## Point defects in crystals that contain copper: distance to the site's neighbours and change in volume per atom

The table lists the distance to the site's neighbours and change in volume per atom of 10 point defects in crystals that contain copper, calculated with PBEsol in the unnamed code.

```json
[
  {"crystal": "Mg6CuSb", "crystal structure": "Amm2", "defect": "4.17% In", "mean distance to neighbours (Å)": 3.102, "change in volume (%)": -0.276},
  {"crystal": "Cu3Sn", "crystal structure": "P6_3/mmc", "defect": "Ag-doped, cell of 24 atoms", "mean distance to neighbours (Å)": 2.748, "change in volume (%)": 1.909},
  {"crystal": "Ni3Cu3Sn2", "crystal structure": "Pmm2", "defect": "Ag-doped, cell of 32 atoms", "mean distance to neighbours (Å)": 2.717, "change in volume (%)": 1.454},
  {"crystal": "Al6CoNiCu2", "crystal structure": "P3m1", "defect": "Au-doped, cell of 30 atoms", "mean distance to neighbours (Å)": 2.655, "change in volume (%)": 1.573},
  {"crystal": "CuPd", "crystal structure": "CsCl type", "defect": "3.12% Pt", "mean distance to neighbours (Å)": 2.631, "change in volume (%)": 0.608},
  {"crystal": "SrCuP", "crystal structure": "P6_3/mmc", "defect": "Te-doped, cell of 24 atoms", "mean distance to neighbours (Å)": 2.585, "change in volume (%)": 3.370},
  {"crystal": "AlCuSe2", "crystal structure": "I-42d", "defect": "25% Ag", "mean distance to neighbours (Å)": 2.565, "change in volume (%)": 3.142},
  {"crystal": "GaCuSe2", "crystal structure": "P3m1", "defect": "Zn-doped, cell of 36 atoms", "mean distance to neighbours (Å)": 2.477, "change in volume (%)": -0.792},
  {"crystal": "Cu2SiS3", "crystal structure": "Cmc2_1", "defect": "Se-doped, cell of 36 atoms", "mean distance to neighbours (Å)": 2.346, "change in volume (%)": 0.962},
  {"crystal": "Na2Cu4S3", "crystal structure": "C2/m", "defect": "16.7% As", "mean distance to neighbours (Å)": 2.318, "change in volume (%)": 2.350}
]
```

The change in volume per atom ranges from -0.792 % for Zn-doped GaCuSe2 to 3.370 % for Te-doped SrCuP. Distance to the site's neighbours and change in volume per atom show no systematic correlation here.